For 9 films with (100) faces, the mean nearest-neighbour distance, work function and density of states near the Fermi level were calculated with r2SCAN, using the unnamed code, and are summarised in the table.

| crystal | crystal structure | film | mean nearest-neighbour distance (Å) | work function (eV) | DOS within 0.2 eV of the Fermi level (states/eV per atom) |
|---|---|---|---|---|---|
| CoCuGe2(100) | Pmn2_1 | 3.5 Å | 2.3394 | 4.785 | 0.862 |
| Ti2Mo2CN(100) | I-4m2 | 6.4 Å | 2.0070 | 3.976 | 0.721 |
| CoIrSiGe(100) | P2_1 | 13.8 Å | 2.3122 | 4.599 | 0.599 |
| LiTiO2(100) | I4_1/amd | 4.1 Å | 1.9444 | 1.650 | 0.499 |
| GaNiPdAs(100) | Pmn2_1 | 7.0 Å | 2.3606 | 4.768 | 0.481 |
| WMoSi4(100) | Cmmm | 11.2 Å | 2.5377 | 4.187 | 0.356 |
| Ti3CN2(100) | C2/m | 13.5 Å | 2.0641 | 3.507 | 0.343 |
| PtSi(100) | Pnma | 11.2 Å | 2.3862 | 5.035 | 0.237 |
| Cu2SiTe3(100) | Imm2 | 8.4 Å | 2.5158 | 4.915 | 0.160 |

The mean nearest-neighbour distance is largest for WMoSi4(100), with 2.5377 Å, and smallest for LiTiO2(100), with 1.9444 Å. Crystals with a larger mean nearest-neighbour distance tend to have a larger work function as well, though not without exceptions. One departure from this is found for WMoSi4(100) compared with CoCuGe2(100). The mean nearest-neighbour distance is larger for WMoSi4(100) (2.5377 Å against 2.3394 Å), but the work function is smaller (4.187 eV against 4.785 eV).